Listed here are the density and band gap of 8 crystals of space group Cc that contain oxygen. All values were obtained from r2SCAN calculations run in VASP.

```
crystal	density (g/cm³)	band gap (eV)
MgZnSiGeO6	4.3	3.81
AsNO	3.9	3.09
TiSiO4	1.9	4.56
Ca2YNbO6	4.0	3.80
HfGeN2O	5.8	3.90
InP3O9	3.4	5.46
BiSbN2O	7.6	0.53
PNO	2.7	5.80
```

The smallest band gap is obtained for BiSbN2O (0.53 eV) and the largest band gap for PNO (5.80 eV). A larger band gap mostly goes together with a lower density in this table. Exceptions exist, such as HfGeN2O compared with AsNO. The band gap of HfGeN2O (3.90 eV) is larger than that of AsNO (3.09 eV), but its density (5.8 g/cm³) is higher than 3.9 g/cm³.